Results for crystals of space group P3m1 that contain antimony: elastic constant C44 and lattice parameter a

Runs in SevenNet 0.13.0 with SevenNet-l3i5 gave the elastic constant C44 and lattice parameter a of the 10 crystals of space group P3m1 that contain antimony listed in the table.

| crystal | C44 (GPa) | a (Å) |
|---|---|---|
| BaCd2BiSb | 6.29 | 4.96 |
| InCoAu2Sb | 7.06 | 4.40 |
| GaInSb2 | 12.09 | 4.55 |
| AlGa2Sb3 | 15.29 | 4.38 |
| AlCo2Ag2Sb | 17.47 | 4.05 |
| GaInSbAs | 17.65 | 4.39 |
| In3SbAsP | 17.67 | 4.42 |
| AlGaSbAs | 21.29 | 4.20 |
| Al3SbAsP | 25.79 | 4.10 |
| Ga3SbAsP | 26.35 | 4.10 |

- The elastic constant C44 was highest for Ga3SbAsP (26.35 GPa) and lowest for BaCd2BiSb (6.29 GPa).
- In most cases, a crystal with a higher elastic constant C44 showed a smaller lattice parameter a.
- Against this tendency, the lattice parameter a of In3SbAsP (4.42 Å) was larger than that of AlGa2Sb3 (4.38 Å), even though In3SbAsP had the higher elastic constant C44 (17.67 GPa against 15.29 GPa).
- Averaged over the 5 crystals that contain arsenic, the elastic constant C44 was 21.75 GPa, against 11.64 GPa for the rest.